We ran PBEsol calculations in VASP for 12 crystals that contain cobalt, and the table shows the resulting density and mean nearest-neighbour distance. The mean atomic mass column needs no calculation of its own, since the formula fixes it.

```
crystal	structure	mean atomic mass (u)	density (g/cm³)	mean nearest-neighbour distance (Å)
Co3NiSi8	I4/mmm	38.35	5.069	2.300
TaNb5Co2S12	P321	57.40	5.971	2.331
Co3SnO4	P3m1	44.94	5.992	1.940
Co2Ni2AsP3	Pmm2	50.39	6.826	2.281
Fe3CoB4	Pmn2_1	33.71	7.283	1.951
CoB	NiAs type	34.87	7.284	1.955
Co2NiIrSi4	Pm	60.14	8.250	2.283
Mn2Co	Fmmm	56.27	8.842	2.371
CoNi2Pd	R3m	70.68	10.099	2.464
CoRh	P4/mmm	80.92	11.225	2.552
Hf2VCo	P4/mmm	116.71	12.164	2.725
Co2W	P-3m1	100.57	13.469	2.495
```

Looking at mean atomic mass and density side by side, most crystals with a higher mean atomic mass also show a higher density. The trend does not hold for TaNb5Co2S12 and CoB. TaNb5Co2S12 has a higher mean atomic mass than CoB (57.40 u and 34.87 u). Its density of 5.971 g/cm³ is still lower than the 7.284 g/cm³ of CoB. For TaNb5Co2S12, the volume per atom is 15.964 Å³, compared with 7.949 Å³ for CoB. This extra room more than makes up for the heavier atoms, so TaNb5Co2S12 ends up the less dense crystal. The highest density in this set belongs to Co2W (13.469 g/cm³). The lowest belongs to Co3NiSi8 (5.069 g/cm³).